# Crystals that contain magnesium: effective hole mass, minimum optical phonon frequency and transverse speed of sound

The table below lists the effective hole mass, minimum optical phonon frequency and transverse speed of sound of 7 crystals that contain magnesium, all calculated with PBEsol in the unnamed plane-wave code.

| crystal | hole mass (mₑ) | min. optical phonon at Γ (cm⁻¹) | transverse speed of sound (km/s) |
|---|---|---|---|
| Mg4ZnO5 (Immm) | 2.150 | 136.68 | 5.1 |
| CaMg2Sb2 (P-3m1) | 0.206 | 77.94 | 2.6 |
| Mg2GaCuSe4 (I-42m) | 0.423 | 62.07 | 2.1 |
| MgCu2SiSe2S2 (Fmm2) | 0.463 | 59.57 | 2.5 |
| Mg2ZnCd2S5 (Imm2) | 0.506 | 42.93 | 2.3 |
| MgPb3Te2Se2 (R3m) | 0.145 | 39.37 | 1.8 |
| Mg2Zn3TeSe4 (R3m) | 0.402 | 24.49 | 2.0 |

As a general trend, a crystal with a higher transverse speed of sound tends to have a higher minimum optical phonon frequency too. Compare MgCu2SiSe2S2 with Mg2GaCuSe4. The transverse speed of sound is 2.5 km/s for MgCu2SiSe2S2 and 2.1 km/s for Mg2GaCuSe4, so MgCu2SiSe2S2 has the higher transverse speed of sound, but its minimum optical phonon frequency is lower: 59.57 cm⁻¹ against 62.07 cm⁻¹. The 4 crystals that contain selenium have a mean minimum optical phonon frequency of 46.38 cm⁻¹, the others a mean of 85.85 cm⁻¹. Bear in mind that such calculations say nothing about whether each of these crystals can be made. Some are known only on paper.